### Maximum gap near the Fermi level and substitution energy in a set of point defects in crystals that contain aluminium

The table below gives the maximum gap near the Fermi level and substitution energy of 10 point defects in crystals that contain aluminium. I calculated all values with r2SCAN in VASP 6.6.1.

| crystal | crystal structure | defect | max. gap near the Fermi level (eV) | substitution energy (eV) |
|---|---|---|---|---|
| Al4Ga3P7 | R3m | Zn-doped, cell of 42 atoms | 1.58 | 1.2 |
| AlAgO2 | R-3m | Ga-doped, cell of 28 atoms | 1.77 | 3.2 |
| ScAl2GaN4 | Pm | Zn-doped, cell of 32 atoms | 3.36 | 2.7 |
| Ga3AlN4 | P-43m | Si-doped, cell of 32 atoms | 2.77 | 2.5 |
| AlGa3In2As6 | P3m1 | Mg-doped, cell of 48 atoms | 0.34 | 0.5 |
| AlN | rock salt | Si-doped, cell of 54 atoms | 3.99 | 5.1 |
| Al2GaF9 | Cmmm | O-doped, cell of 24 atoms | 3.66 | 3.7 |
| AlGa3In4N8 | P3m1 | Sn-doped, cell of 48 atoms | 0.47 | 0.7 |
| Al4Ga4As3P5 | Cm | Si-doped, cell of 32 atoms | 1.35 | 2.3 |
| InAlN2 | Cm | C-doped, cell of 32 atoms | 1.05 | 3.8 |

- Si-doped AlN has the largest maximum gap near the Fermi level in the table, at 3.99 eV, while Mg-doped AlGa3In2As6 has the smallest, at 0.34 eV.
- As a tendency, the substitution energy and the maximum gap near the Fermi level rise together: the crystals whose substitution energy is higher are mostly those whose maximum gap near the Fermi level is larger.
- The tendency does not hold for C-doped InAlN2 and Si-doped Ga3AlN4. The substitution energy is 3.8 eV for C-doped InAlN2 and 2.5 eV for Si-doped Ga3AlN4, so it is higher for C-doped InAlN2, whereas the maximum gap near the Fermi level of C-doped InAlN2 (1.05 eV) is smaller than that of Si-doped Ga3AlN4 (2.77 eV).
- Taking the 3 crystals that contain indium as a group, I obtain a mean maximum gap near the Fermi level of 0.62 eV, against 2.64 eV for all other entries.

I treat the defects as neutral and give their energies for exchange of atoms with the pure elements.